Crystals that contain nitrogen: formation energy and Young's modulus

The entries in the table are the formation energy and Young's modulus of 18 crystals that contain nitrogen, computed with PET-OMAD-S in UPET.

| crystal | structure | formation energy (eV/atom) | Young's modulus (GPa) |
|---|---|---|---|
| MgGeC2N4 | C2/m | -0.2115 | 96.14 |
| Al2InAsN2 | Imm2 | -0.5777 | 114.26 |
| Al2AsN | P-4m2 | -0.6130 | 141.13 |
| Al2Ga4AsP2N3 | C2 | -0.4825 | 156.56 |
| Al4AsPN2 | P-42m | -0.6847 | 165.34 |
| MgIn2GeN4 | I-4 | -0.3350 | 168.66 |
| ZrHf2Si3N8 | P1 | -1.2654 | 184.14 |
| Mg3SiGe2N6 | P31m | -0.6535 | 197.76 |
| TaNbN | P4/nmm | -0.8650 | 252.17 |
| Ti2NCl | P-6m2 | -1.2809 | 259.73 |
| YSc2InN4 | Cm | -1.4323 | 274.64 |
| YSc3InN5 | Imm2 | -1.5556 | 303.44 |
| ZrTi2N3 | Immm | -1.9152 | 355.57 |
| YSc4N5 | I4/mmm | -2.0114 | 361.20 |
| Sc3Al2N5 | Immm | -1.7385 | 368.41 |
| Sc5AlN6 | C2/m | -1.9278 | 380.62 |
| Ta3WN4 | P-3m1 | -1.0456 | 537.26 |
| TaVN2 | Imm2 | -1.3479 | 541.98 |

The Young's modulus and the formation energy run roughly against each other: a higher Young's modulus usually comes with a lower formation energy. The trend does not hold for Ta3WN4 and YSc3InN5. With 537.26 GPa, Ta3WN4 has the higher Young's modulus (against 303.44 GPa for YSc3InN5), but its formation energy is higher: -1.0456 eV/atom against -1.5556 eV/atom. If we separate the 3 crystals that contain tantalum from the others, their mean Young's modulus is 443.80 GPa against 235.17 GPa. Of the crystals listed, TaVN2 has the highest Young's modulus, 541.98 GPa, and MgGeC2N4 the lowest, 96.14 GPa.